Films that contain sulfur: calculated density of states near the Fermi level and work function

Listed below are 8 films that contain sulfur with their density of states near the Fermi level and work function, all calculated with revPBE using GPAW 26.7.0. The structures were not relaxed with the method used here but with PBE.

```
crystal          crystal structure                     film  DOS within 0.2 eV of the Fermi level (states/eV per atom)  work function (eV)
TiS(10-10)                       –    8 Å, S at the surface                                                        1.2                 3.8
Hf2S(10-10)               P6_3/mmc                    5.9 Å                                                        1.2                 3.9
Ti3TeS2(10-10)                   –   8 Å, Te at the surface                                                        1.0                 3.9
MnS(001)                 rock salt                   20.4 Å                                                        0.4                 3.9
Ga2Ni7S6(10-11)                  –  12 Å, Ga at the surface                                                        0.5                 4.1
YInPb2P2S2(110)                  –  12 Å, In at the surface                                                        0.2                 4.3
Ni3S2(10-11)                     –  12 Å, Ni at the surface                                                        0.5                 4.5
GaW4S8(001)                  F-43m                   14.7 Å                                                        0.4                 4.6
```

The work function ranges from 3.8 eV for TiS(10-10) to 4.6 eV for GaW4S8(001). The work function tends to fall as the density of states near the Fermi level rises across the table. Ga2Ni7S6(10-11) has a higher density of states near the Fermi level than MnS(001), 0.5 states/eV per atom against 0.4 states/eV per atom. Its work function is nevertheless larger, 4.1 eV against 3.9 eV.